## A table of minimum direct gap and estimated Vickers hardness for crystals that contain gallium

For 9 crystals that contain gallium, the minimum direct gap and estimated Vickers hardness were calculated with r2SCAN using VASP 6.6.1, and the results are given below.

```json
[
  {"crystal": "Ga3AlN4 (Cm)", "minimum direct gap (eV)": 2.897, "estimated Vickers hardness (GPa)": 17.4},
  {"crystal": "AlGaInN3 (P6_3mc)", "minimum direct gap (eV)": 1.320, "estimated Vickers hardness (GPa)": 13.5},
  {"crystal": "Al4GaAs3N2 (I-4m2)", "minimum direct gap (eV)": 1.408, "estimated Vickers hardness (GPa)": 9.0},
  {"crystal": "AlGa2As3 (I-4m2)", "minimum direct gap (eV)": 1.361, "estimated Vickers hardness (GPa)": 7.0},
  {"crystal": "GaAlAs2 (Pmn2_1)", "minimum direct gap (eV)": 1.719, "estimated Vickers hardness (GPa)": 7.0},
  {"crystal": "AlGa2SbP2 (P3m1)", "minimum direct gap (eV)": 0.243, "estimated Vickers hardness (GPa)": 6.9},
  {"crystal": "Ga4SbAs3 (P6_3mc)", "minimum direct gap (eV)": 0.495, "estimated Vickers hardness (GPa)": 6.5},
  {"crystal": "GaIn2SbP2 (P3m1)", "minimum direct gap (eV)": 0.415, "estimated Vickers hardness (GPa)": 5.2},
  {"crystal": "Al3GaSb4 (P-43m)", "minimum direct gap (eV)": 0.977, "estimated Vickers hardness (GPa)": 4.9}
]
```

The estimated Vickers hardness and the minimum direct gap tend to rise together: a higher estimated Vickers hardness usually goes with a larger minimum direct gap. An exception is AlGa2SbP2, whose estimated Vickers hardness of 6.9 GPa is higher than that of Al3GaSb4 (4.9 GPa), while its minimum direct gap, 0.243 eV, is smaller than that of Al3GaSb4, 0.977 eV. Grouping the crystals shows that the 4 which contain antimony reach a mean minimum direct gap of 0.532 eV, against 1.741 eV for the others.